Below are the band gaps of 12 crystals that contain scandium. They were calculated with PBEsol. The program was Elk. The structures used here were not relaxed with the same method. Their relaxation had been done with r2SCAN. Unlike the other columns, the mean atomic mass does not come from the calculations. It is read off the formula.

```
crystal,structure,mean atomic mass (u),band gap (eV)
Sc3AlN4,Pm-3m,27.23,0.32
ScGaN2,R-3m,35.67,0.77
Y2Sc5GaN8,C222,36.52,0.28
YSc2N3,P2/m,36.81,0.00
Y2Sc5InN8,C222,39.34,0.42
YScN2,R-3m,40.47,0.00
ScNbC2,R-3m,40.47,0.00
Sc2InN3,I4/mmm,41.13,0.50
YSc2InN4,Pmmm,43.71,0.64
ScGa2In3N6,C2/m,51.08,1.02
Y3ScO,Pm-3m,65.53,0.00
MgScAu2,Heusler,115.80,0.00
```

YScN2 and Sc2InN3 have nearly the same mean atomic mass, 40.47 u and 41.13 u. Their band gap differs clearly, with 0.00 eV against 0.50 eV. The band gap does not follow the mean atomic mass in any clear way here. The mean band gap is 0.69 eV for the 3 crystals that contain gallium. It is 0.21 eV for all other crystals.